## Crystals of space group P3m1: maximum zone-centre phonon frequency without LO shift, formation energy and bulk modulus

In this section I turn to 11 crystals of space group P3m1. Their maximum zone-centre phonon frequency without LO shift, formation energy and bulk modulus, as listed below, come from calculations with LDA that I carried out in CP2K.

| crystal | max. phonon at Γ, no LO shift (cm⁻¹) | formation energy (eV/atom) | bulk modulus (GPa) |
|---|---|---|---|
| In4Se3S | 268.72 | -0.5247 | 30 |
| Cd2HgTe2Se | 174.40 | -0.3216 | 48 |
| Ga2InSb3 | 219.22 | -0.1167 | 52 |
| InAgSe2 | 221.58 | -0.2854 | 57 |
| GaInSbAs | 246.79 | -0.1755 | 57 |
| Ga2InAs3 | 262.87 | -0.2619 | 67 |
| AlGaInAs3 | 366.84 | -0.3202 | 68 |
| ZnHgS2 | 338.32 | -0.5692 | 72 |
| GaInSbN | 547.52 | 0.0087 | 78 |
| Si5Sn | 494.49 | 0.0983 | 83 |
| Al3AsPN | 675.68 | -0.6149 | 96 |

By and large, maximum zone-centre phonon frequency without LO shift and bulk modulus move in the same direction in this table. I note an exception in In4Se3S and InAgSe2. Although In4Se3S has a higher maximum zone-centre phonon frequency without LO shift (268.72 cm⁻¹) than InAgSe2 (221.58 cm⁻¹), its bulk modulus of 30 GPa is lower than the 57 GPa found for InAgSe2. The maximum zone-centre phonon frequency without LO shift ranges from 174.40 cm⁻¹ for Cd2HgTe2Se to 675.68 cm⁻¹ for Al3AsPN.